The table below lists maximum gap near the Fermi level and distance to the site's neighbours for 18 selenium-doped crystals, all calculated with r2SCAN in VASP 6.6.1.

| crystal | crystal structure | defect | max. gap near the Fermi level (eV) | mean distance to neighbours (Å) |
|---|---|---|---|---|
| AlIn2As3 | P3m1 | Se-doped, cell of 48 atoms | 0.5 | 2.74 |
| PbTe | rock salt | Se-doped, cell of 32 atoms | 0.9 | 3.17 |
| Al3Ga2InN6 | Pm | Se-doped, cell of 24 atoms | 1.0 | 2.37 |
| TiRuTe | half-Heusler | Se-doped, cell of 24 atoms | 1.0 | 2.59 |
| CaZn2P2 | P-3m1 | Se-doped, cell of 30 atoms | 1.1 | 2.67 |
| ZrSO | P4/nmm | Se-doped, cell of 24 atoms | 1.2 | 2.95 |
| ScAlGa2In2N6 | Cm | Se-doped, cell of 36 atoms | 1.5 | 2.54 |
| K2Mg2SbAs | C2/c | Se-doped, cell of 24 atoms | 1.6 | 2.77 |
| KS | P-62m | Se-doped, cell of 36 atoms | 1.7 | 2.28 |
| LiNbO3 | R3c | Se-doped, cell of 40 atoms | 1.7 | 2.44 |
| GaAl3N4 | P-43m | Se-doped, cell of 32 atoms | 2.4 | 2.34 |
| BeTe | zinc blende | Se-doped, cell of 32 atoms | 2.4 | 2.29 |
| K2BrCl | R-3m | Se-doped, cell of 28 atoms | 3.2 | 3.31 |
| RbKIBr | P4/mmm | Se-doped, cell of 32 atoms | 3.3 | 3.43 |
| SrO | rock salt | Se-doped, cell of 32 atoms | 3.5 | 2.83 |
| KNa3I4 | Pm-3m | Se-doped, cell of 32 atoms | 3.8 | 3.19 |
| KCl | CsCl type | Se-doped, cell of 32 atoms | 4.4 | 3.35 |
| BN | wurtzite | Se-doped, cell of 36 atoms | 4.6 | 1.88 |

Between Se-doped AlIn2As3, at 0.5 eV, and Se-doped BN, at 4.6 eV, lie all other maximum gaps near the Fermi level of the table. Sorting the table by maximum gap near the Fermi level does not bring the distances to the site's neighbours into any clear order. Split by whether they contain indium, the crystals give mean maximum gaps near the Fermi level of 1.0 eV for the 3 that do and 2.5 eV for the others.